Table: defect formation energy, outward shift of the neighbours and maximum shift of a host atom, point defects in crystals that contain silver

For each of 11 point defects in crystals that contain silver, the defect formation energy, outward shift of the neighbours and maximum shift of a host atom were calculated with PBEsol, using the unnamed code, and are entered in the table.

\begin{tabular}{lrrrrr}
\hline
crystal & crystal structure & defect & defect formation energy (eV) & mean outward shift of neighbours (Å) & max. shift of a host atom (Å) \\
\hline
AgIrSi2 & Pmn2\_1 & Ir vacancy, cell of 31 atoms & 1.80 & 0.0 & 0.3 \\
Ca2AgAuSb4 & P-4m2 & Au vacancy, cell of 31 atoms & 0.98 & 0.0 & 0.1 \\
AgAu3 & R-3m & Au vacancy (site 4 of 4), cell of 31 atoms & 0.46 & 0.0 & 0.1 \\
AgMo3 & P2/m & Mo-on-Ag antisite, cell of 24 atoms & 0.49 & 0.0 & 0.1 \\
CrAg2O2 & P-3m1 & O vacancy, cell of 34 atoms & 4.34 & 0.0 & 0.5 \\
LiAg3 & P6\_3/mmc & Li vacancy, +3\% biaxial strain in the (0001) plane, cell of 23 atoms & 1.16 & 0.0 & 0.0 \\
TaCr3Ag2S8 & R-3m & Cr vacancy, cell of 27 atoms & 3.03 & 0.1 & 0.3 \\
Cs2InAgBr3Cl3 & Fmm2 & Cl vacancy (4-fold site), cell of 29 atoms & 2.04 & 0.2 & 0.2 \\
KAgTe & P4/nmm & Te-on-Ag antisite, cell of 24 atoms & 1.55 & 0.2 & 0.6 \\
Cu3AgO2 & R-3m & Ag-on-Cu antisite, cell of 24 atoms & 0.64 & 0.2 & 0.2 \\
AlGaAg2S4 & I-4 & Ag-on-S antisite, cell of 32 atoms & 3.58 & 0.2 & 0.7 \\
\hline
\end{tabular}

On the whole, crystals with a higher defect formation energy also have a larger maximum shift of a host atom, though not without exception. The trend fails for the Cr vacancy in TaCr3Ag2S8 and the Te-on-Ag antisite in KAgTe. Although the defect formation energy of the Cr vacancy in TaCr3Ag2S8 is higher (3.03 eV, against 1.55 eV), its maximum shift of a host atom is smaller, at 0.3 Å against 0.6 Å.

Defects are neutral. Energies refer to atoms exchanged with the pure elements.